## Results for films that contain germanium: minimum direct gap, ionisation energy and surface energy relative to the bulk and H2

The table lists 7 films that contain germanium with their minimum direct gap, ionisation energy and surface energy relative to the bulk and H2, all calculated with LDA in CP2K.

```
crystal        crystal structure              film  minimum direct gap (eV)  ionisation energy (eV)  surface energy against bulk and H2 (J/m²)
SiGe(110)            zinc blende   3.9 Å, H-capped                      2.2                     4.8                                      0.045
SiGe2Sn(110)               I-42d   4.2 Å, H-capped                      2.1                     4.8                                      0.148
SiGe4(100)                  C2/m   5.7 Å, H-capped                      1.8                     4.8                                      0.162
Si3Ge(100)                  Fmm2   7.8 Å, H-capped                      1.4                     4.7                                      0.064
GeSn(110)            zinc blende  10.8 Å, H-capped                      0.9                     4.2                                      0.269
SiGe5(100)                 I-4m2   8.0 Å, H-capped                      1.2                     4.1                                      0.145
Si2Ge3Sn(010)               Imm2  12.0 Å, H-capped                      0.6                     4.0                                      0.087
```

- Sorting by ionisation energy roughly sorts by minimum direct gap as well, in the same direction.
- Compare GeSn(110) and SiGe5(100): the ionisation energy is 4.2 eV for GeSn(110) and 4.1 eV for SiGe5(100), while the minimum direct gap is 0.9 eV and 1.2 eV. So here the higher ionisation energy goes with the smaller minimum direct gap.
- The minimum direct gap ranges from 0.6 eV for Si2Ge3Sn(010) up to 2.2 eV for SiGe(110).